Calculated minimum direct gap and ionisation energy for films that contain phosphorus

For 11 films that contain phosphorus, the minimum direct gap and ionisation energy were calculated with PBE, using PySCF, and are listed in the table. Structural relaxation was done beforehand, with PBEsol.

| crystal | crystal structure | film | minimum direct gap (eV) | ionisation energy (eV) |
|---|---|---|---|---|
| In3As2P(100) | Imm2 | 4.3 Å | 1.7 | 5.1 |
| Al6SbAs2P3(100) | C2 | 18.0 Å | 0.8 | 5.4 |
| AlInSbP(11-20) | R3m | 4.2 Å | 1.7 | 5.3 |
| In2AsP(110) | – | 8 Å, As at the surface | 1.2 | 4.8 |
| AlIn4AsP4(11-20) | R3m | 8.3 Å | 1.5 | 5.4 |
| In2BiP(110) | – | 8 Å, Bi at the surface | 0.2 | 3.5 |
| In2PN(110) | – | 8 Å, N at the surface | 0.3 | 4.8 |
| GaP(10-10) | wurtzite | 6.6 Å | 1.7 | 5.4 |
| AlIn2Sb2P(010) | Imm2 | 11.0 Å | 0.4 | 4.4 |
| BP(10-10) | wurtzite | 11.0 Å | 1.6 | 5.1 |
| AlInP2(11-20) | R3m | 4.0 Å | 2.2 | 5.9 |

As a rule, the minimum direct gap is larger where the ionisation energy is higher, though the trend is not strict. The trend does not hold for Al6SbAs2P3(100) and In3As2P(100). Although Al6SbAs2P3(100) has a higher ionisation energy (5.4 eV versus 5.1 eV), its minimum direct gap is smaller, at 0.8 eV compared with 1.7 eV. The ionisation energy is highest for AlInP2(11-20) and lowest for In2BiP(110), with values of 5.9 eV and 3.5 eV.